Here you will find calculated values of the densities of states near the Fermi level for 10 crystals that contain mercury. The calculations were done with LDA in Quantum ESPRESSO 7.5. Structural relaxation was done beforehand with PBEsol, and the values here were calculated on those structures. The mean atomic mass needs no calculation. It is given by the formula of each crystal.

```json
[
  {"crystal": "Au6HgSn (R-3m)", "mean atomic mass (u)": 187.64, "DOS within 0.2 eV of the Fermi level (states/eV per atom)": 0.3},
  {"crystal": "Ca2MgHgPd (Imm2)", "mean atomic mass (u)": 82.29, "DOS within 0.2 eV of the Fermi level (states/eV per atom)": 0.6},
  {"crystal": "CoHgO2 (R3m)", "mean atomic mass (u)": 72.88, "DOS within 0.2 eV of the Fermi level (states/eV per atom)": 0.7},
  {"crystal": "Hg2SeS (P4/mmm)", "mean atomic mass (u)": 128.05, "DOS within 0.2 eV of the Fermi level (states/eV per atom)": 0.5},
  {"crystal": "CaHgAs (P6_3/mmc)", "mean atomic mass (u)": 105.20, "DOS within 0.2 eV of the Fermi level (states/eV per atom)": 0.4},
  {"crystal": "LaHg5 (P6/mmm)", "mean atomic mass (u)": 190.31, "DOS within 0.2 eV of the Fermi level (states/eV per atom)": 0.5},
  {"crystal": "Hg2TeS (R3m)", "mean atomic mass (u)": 140.21, "DOS within 0.2 eV of the Fermi level (states/eV per atom)": 0.1},
  {"crystal": "Mg2HgO3 (I4/mmm)", "mean atomic mass (u)": 49.53, "DOS within 0.2 eV of the Fermi level (states/eV per atom)": 0.1},
  {"crystal": "CuHgPt2 (Heusler)", "mean atomic mass (u)": 163.57, "DOS within 0.2 eV of the Fermi level (states/eV per atom)": 0.3},
  {"crystal": "AgHgS (Cmcm)", "mean atomic mass (u)": 113.51, "DOS within 0.2 eV of the Fermi level (states/eV per atom)": 0.4}
]
```

Knowing the mean atomic mass of a crystal in this set does not tell you much about its density of states near the Fermi level.